On the shear modulus and density of states near the Fermi level of crystals of two elements

Below are shear modulus and density of states near the Fermi level of 7 crystals of two elements, all computed with PBEsol using GPAW 26.7.0.

```
crystal,shear modulus (GPa),DOS within 0.2 eV of the Fermi level (states/eV per atom)
SnO2 (fluorite),62,0.01
Li5Al4 (P-3m1),40,0.15
MoB2 (P6_3/mmc),233,0.21
CdAu (CsCl type),17,0.25
SiGe (I-4m2),55,0.36
GaFe (CsCl type),88,1.15
ZrCd2 (cubic Laves),50,1.34
```

Sorting by the shear modulus gives no clear trend in the density of states near the Fermi level. The density of states near the Fermi level spans from 0.01 states/eV per atom for SnO2 to 1.34 states/eV per atom for ZrCd2.